## Table of effective hole mass, effective electron mass, band gap and formation energy for crystals of space group R3

Below are the effective hole mass, effective electron mass, band gap and formation energy of 16 crystals of space group R3, all computed with LDA using GPAW.

```
crystal    hole mass (mₑ)  electron mass (mₑ)  band gap (eV)  formation energy (eV/atom)
Mg2SiGeO6           2.076               0.425          4.882                       -2.80
MgZnSi2O6           2.096               0.400          4.848                       -2.81
Al3InO6             1.969               0.379          3.871                       -2.98
Al2GaInO6           1.760               0.302          3.353                       -2.67
Mg2TiGeO6           1.560               1.363          3.304                       -2.88
MgZnGe2O6           2.067               0.294          3.161                       -2.21
MgSi2GeO6           1.173               1.157          2.845                       -2.62
Hf3Si3N8            1.423               1.034          2.700                       -1.44
La2SnPbO6           2.010               1.707          2.537                       -2.66
Zr3Si3N8            1.404               1.141          2.418                       -1.43
Zn2SiSnO6           2.240               0.271          2.400                       -2.14
TiCd2SnO6           1.219               0.352          2.314                       -2.13
MgZnSn2O6           1.939               0.256          2.184                       -2.15
ZnCdSn2O6           2.356               0.188          1.327                       -1.79
Zn6TeSe5            0.248               0.096          1.179                       -0.61
LuAlGa2S6           1.069               0.365          0.984                       -1.13
```

At 4.882 eV, the band gap of Mg2SiGeO6 is the largest in the table. At 0.984 eV, that of LuAlGa2S6 is the smallest. A larger band gap tends to go with a lower formation energy. Hf3Si3N8 goes against this: its band gap is larger than that of MgZnSn2O6 (2.700 eV against 2.184 eV), yet its formation energy is higher (-1.44 eV/atom against -2.15 eV/atom). With one element replaced by the next in its group, the band gap goes down each time: MgZnSi2O6 4.848 eV, MgZnGe2O6 3.161 eV, MgZnSn2O6 2.184 eV. Crystals that contain oxygen (12 in the table) average 3.086 eV in band gap, the rest 1.820 eV.